### Sheets that contain aluminium: band gap and mean nearest-neighbour distance

So far, 11 sheets that contain aluminium have been calculated with PBE in VASP, and their band gap and mean nearest-neighbour distance are listed in the table.

| crystal | band gap (eV) | mean nearest-neighbour distance (Å) |
|---|---|---|
| Al2TeSe | 1.682 | 2.57 |
| AlInCdO4 | 0.268 | 1.97 |
| AlGaCuS4 | 0.000 | 2.28 |
| Al5GaSe3S3 | 2.047 | 2.37 |
| TaAlSe2S2 | 0.000 | 2.47 |
| Al2TeSe2 | 0.000 | 2.62 |
| Al6Te3SeS2 | 1.652 | 2.48 |
| Al2GePbI2 | 0.000 | 2.86 |
| Al5InSe4S2 | 1.981 | 2.42 |
| MnAlGaS4 | 0.000 | 2.32 |
| AlGaIn4Te6 | 1.385 | 2.72 |

For the rest of the table the mean band gap is 0.331 eV, whereas the 6 crystals that contain selenium average 1.227 eV. Here, mean nearest-neighbour distance seems unrelated to band gap.